### Computed band gap, density, volume per atom and effective electron mass of selected crystals that contain aluminium

Using OFR2 as implemented in VASP, the band gap, density, volume per atom and effective electron mass of 10 crystals that contain aluminium were calculated. The results are shown below.

| crystal | band gap (eV) | density (g/cm³) | volume per atom (Å³) | electron mass (mₑ) |
|---|---|---|---|---|
| Ba2TaAlO6 (Fm-3m) | 3.69 | 7.66 | 12.5 | 0.89 |
| Na2AlGaS4 (I-4) | 3.33 | 2.54 | 22.1 | 0.31 |
| LaLuAl2O6 (P4/mmm) | 3.31 | 7.52 | 10.2 | 0.50 |
| LuYAl2O6 (P4/mmm) | 3.04 | 6.98 | 9.8 | 0.46 |
| LuAl2BiO6 (P4/mmm) | 2.91 | 8.72 | 10.2 | 0.41 |
| AlGaAg2O4 (P-3m1) | 1.14 | 6.83 | 11.4 | 0.39 |
| Al2GaCd3As3Se3 (Cm) | 1.06 | 5.10 | 25.0 | 0.09 |
| AlGaAg2O4 (P-6m2) | 1.05 | 6.83 | 11.4 | 0.44 |
| AlCd2AgSe4 (I-42m) | 0.98 | 5.37 | 26.1 | 0.11 |
| ZrAlAu (half-Heusler) | 0.64 | 8.55 | 20.4 | 0.40 |

- Taken as a whole, the table shows a tendency for the volume per atom to be smaller in crystals whose effective electron mass is larger.
- For Ba2TaAlO6 (effective electron mass 0.89 mₑ, volume per atom 12.5 Å³) and LuAl2BiO6 (effective electron mass 0.41 mₑ, volume per atom 10.2 Å³), the tendency fails: the larger effective electron mass belongs to Ba2TaAlO6, yet its volume per atom is larger.
- Among the 6 crystals that contain oxygen, the effective electron mass averages 0.52 mₑ, while the others average 0.23 mₑ.

Some of the crystals here exist only on paper, and calculations of this kind cannot show whether all of them can be made.